Calculated values of band gap, electron affinity and ionisation energy follow for 9 films with (001) faces. Method: PBE0@PBE. Program: GPAW. Crystal structures were relaxed with PBE before these calculations.

<table>
<tr><th>crystal</th><th>crystal structure</th><th>film</th><th>band gap (eV)</th><th>electron affinity (eV)</th><th>ionisation energy (eV)</th></tr>
<tr><td>GeO2(001)</td><td>–</td><td>11 Å, O at the surface</td><td>4.641</td><td>5.300</td><td>9.9</td></tr>
<tr><td>ZnP2O6(001)</td><td>C2/c</td><td>9.5 Å</td><td>5.174</td><td>3.873</td><td>9.0</td></tr>
<tr><td>NbInO4(001)</td><td>P2/c</td><td>5.2 Å</td><td>5.158</td><td>3.439</td><td>8.6</td></tr>
<tr><td>SiGe(001)</td><td>C2/m</td><td>10.2 Å, H-capped</td><td>2.501</td><td>3.042</td><td>5.5</td></tr>
<tr><td>SrI2(001)</td><td>Pnma</td><td>4.3 Å</td><td>5.248</td><td>2.249</td><td>7.5</td></tr>
<tr><td>ZrO2(001)</td><td>P2_1/c</td><td>8.0 Å</td><td>6.589</td><td>2.158</td><td>8.7</td></tr>
<tr><td>SnF2(001)</td><td>P4_12_12</td><td>6.4 Å</td><td>4.615</td><td>2.127</td><td>6.7</td></tr>
<tr><td>TlCl(001)</td><td>rock salt</td><td>13.1 Å</td><td>4.619</td><td>1.994</td><td>6.6</td></tr>
<tr><td>KNaTe(001)</td><td>Pnma</td><td>18.8 Å</td><td>3.212</td><td>1.284</td><td>4.5</td></tr>
</table>

The smallest band gap is that of SiGe(001), 2.501 eV. The largest is that of ZrO2(001), 6.589 eV. On the whole, the ionisation energy is higher where the band gap is larger. SrI2(001) goes against this. Its band gap is larger than that of GeO2(001) (5.248 eV against 4.641 eV), yet its ionisation energy is lower (7.5 eV against 9.9 eV). Mean band gap: 5.391 eV for the 4 crystals that contain oxygen, 4.039 eV for the rest.